### Computed values for crystals with the rock-salt structure: minimum direct gaps

With PW91 in GPAW, the minimum direct gaps were calculated for 6 crystals with the rock-salt structure. The results are listed in the table. A separate method, PBEsol, was used earlier to relax the structures. The column of mean atomic mass comes from the formula, not from the calculations.

| crystal | mean atomic mass (u) | minimum direct gap (eV) |
|---|---|---|
| BeO | 12.51 | 8.53 |
| ZnO | 40.69 | 2.38 |
| SrS | 59.84 | 2.90 |
| BaTe | 132.47 | 1.89 |
| PbSe | 143.09 | 0.21 |
| PbTe | 167.40 | 0.77 |

At the top of the range in minimum direct gap stands BeO, with 8.53 eV. At the bottom stands PbSe, with 0.21 eV. A tendency is seen between mean atomic mass and minimum direct gap. Where the mean atomic mass is higher, the minimum direct gap is mostly smaller. SrS is an exception. Its mean atomic mass is higher than that of ZnO (59.84 u against 40.69 u). Yet its minimum direct gap, 2.90 eV, is larger than that of ZnO, 2.38 eV.